### Fermi velocity and density of states near the Fermi level of crystals that contain nitrogen

The Fermi velocity and density of states near the Fermi level given below for 15 crystals that contain nitrogen were obtained from PBEsol calculations performed with FLEUR MaX-R8.1. Structural relaxation had been carried out with PBE before the present calculations. The mean atomic mass requires no calculation, being determined by the composition of each crystal.

```
crystal    structure  mean Fermi velocity (×10⁵ m/s)  mean atomic mass (u)  DOS within 0.2 eV of the Fermi level (states/eV per atom)
TiMoN2          P3m1                            2.44                 42.96                                                       0.43
CdSnN2          P3m1                            1.81                 64.78                                                       0.18
Mn2HN           R-3m                            2.97                 31.22                                                       0.48
VN       zinc blende                            2.36                 32.47                                                       1.03
VMoN2          P-6m2                            4.26                 43.73                                                       0.47
HfRuN2         P-6m2                            2.67                 76.89                                                       0.72
Ti2CN           R-3m                            5.96                 30.44                                                       0.34
HfWN2          P-6m2                            2.66                 97.59                                                       0.17
HfVN2          P-6m2                            3.19                 64.36                                                       0.46
Zr2SeN        P4/mmm                            7.11                 68.86                                                       0.61
Zr2CN           R-3m                            8.01                 52.12                                                       0.26
NbRuN2        P4/mmm                            3.94                 55.50                                                       0.55
TiN        rock salt                            7.12                 30.94                                                       0.42
TaNbN2          P3m1                            3.27                 75.47                                                       0.25
HfWN2          P-3m1                            4.11                 97.59                                                       0.22
```

For the crystals considered here, knowing the mean atomic mass gives little indication of the Fermi velocity. Zr2CN shows the highest Fermi velocity of all entries, 8.01 ×10⁵ m/s. At the other end of the range lies CdSnN2, with 1.81 ×10⁵ m/s. Although the mean atomic mass is nearly identical for Mn2HN (31.22 u) and TiN (30.94 u), their Fermi velocities differ markedly, at 2.97 ×10⁵ m/s and 7.12 ×10⁵ m/s.